Listed here are the band gap and mean nearest-neighbour distance of 8 crystals of space group Pm that contain sulfur, as obtained from PBE calculations run in VASP.

| crystal | band gap (eV) | mean nearest-neighbour distance (Å) |
|---|---|---|
| Mg4Te2SeS | 1.543 | 2.590 |
| TaNbSbPS2 | 0.000 | 2.515 |
| MgZn3TeSe2S | 0.582 | 2.483 |
| Nb2GaCoS2 | 0.000 | 2.343 |
| GeSnSeS | 0.249 | 2.677 |
| Nb2AlCoS2 | 0.000 | 2.346 |
| CdHg3Sb4S8Cl4 | 1.145 | 2.547 |
| Nb2InCoS2 | 0.000 | 2.349 |

In most cases, the crystals with a larger band gap are also those with a larger mean nearest-neighbour distance. The tendency does not hold for CdHg3Sb4S8Cl4 and GeSnSeS. With 1.145 eV against 0.249 eV, CdHg3Sb4S8Cl4 has the larger band gap, but with 2.547 Å against 2.677 Å, its mean nearest-neighbour distance is smaller. Along Nb2AlCoS2 2.346 Å, Nb2GaCoS2 2.343 Å, Nb2InCoS2 2.349 Å, where only one element moves down its group, the mean nearest-neighbour distance follows no steady direction. No crystal in the table exceeds the mean nearest-neighbour distance of GeSnSeS, which is 2.677 Å, and none falls below that of Nb2GaCoS2, which is 2.343 Å.